For 9 crystals of space group P4mm, the density and lattice parameter a were calculated in UPET with PET-MAD-S 1.6+D3(BJ). The results are tabulated here.

| crystal | density (g/cm³) | a (Å) |
|---|---|---|
| Ba2SnPbCl8 | 4.3 | 5.41 |
| Ba2Cd2BiAsF2 | 6.9 | 4.49 |
| Ca2CdSnF8 | 4.5 | 4.25 |
| Ba2SnPbH8 | 5.5 | 4.22 |
| CdPb3O4 | 8.8 | 4.11 |
| Sr2H2BrCl | 4.0 | 4.11 |
| K2TaNbO6 | 5.8 | 3.97 |
| Bi2BrClO2 | 7.9 | 3.91 |
| Ca2H2BrCl | 3.1 | 3.79 |

Of all entries, Ba2SnPbCl8 shows the largest lattice parameter a (5.41 Å) and Ca2H2BrCl the smallest lattice parameter a (3.79 Å). Sorting by the density gives no recognizable order in the lattice parameter a. The 3 crystals that contain barium have a mean lattice parameter a of 4.71 Å, the others one of 4.02 Å.